Here you find 13 point defects in crystals that contain boron with their maximum gap near the Fermi level and maximum shift of a host atom, each calculated with r2SCAN in the unnamed code.

```
crystal,crystal structure,defect,max. gap near the Fermi level (eV),max. shift of a host atom (Å)
BPO4,I-4,"B vacancy, cell of 47 atoms",6.467,0.21
GaBO3,R-3c,"B-on-Ga antisite, cell of 40 atoms",4.506,0.21
KZn2BBr2O3,R32,"B vacancy, cell of 35 atoms",2.787,0.11
InBO3,R-3c,"B vacancy, cell of 39 atoms",1.730,0.05
FeBO3,R-3c,"O interstitial, cell of 41 atoms",1.674,0.73
BAs,zinc blende,"Li interstitial, cell of 55 atoms",1.364,0.05
Ga2BP3,Cc,"B-on-Ga antisite (site 1 of 2), cell of 36 atoms",1.328,0.25
BP,zinc blende,"B-on-P antisite, cell of 54 atoms",1.209,0.13
BSb,zinc blende,"Cu interstitial, cell of 33 atoms",0.868,0.08
Mg3BN3,P4/mmm,"B interstitial, cell of 57 atoms",0.667,0.73
AlGaBAs3,P3m1,"Al-on-Ga antisite, cell of 24 atoms",0.589,0.00
Al2Ga3BSb5As,Cm,"B interstitial, cell of 25 atoms",0.398,0.74
GaBAs2,R3m,"As-on-Ga antisite, cell of 28 atoms",0.368,0.31
```

- Knowing the maximum shift of a host atom of a crystal here tells you little about its maximum gap near the Fermi level.
- Averaged over the 5 crystals that contain oxygen, the maximum gap near the Fermi level comes to 3.433 eV. The other crystals give a mean of 0.849 eV.
- The maximum gap near the Fermi level ranges from 0.368 eV for the As-on-Ga antisite in GaBAs2 up to 6.467 eV for the B vacancy in BPO4.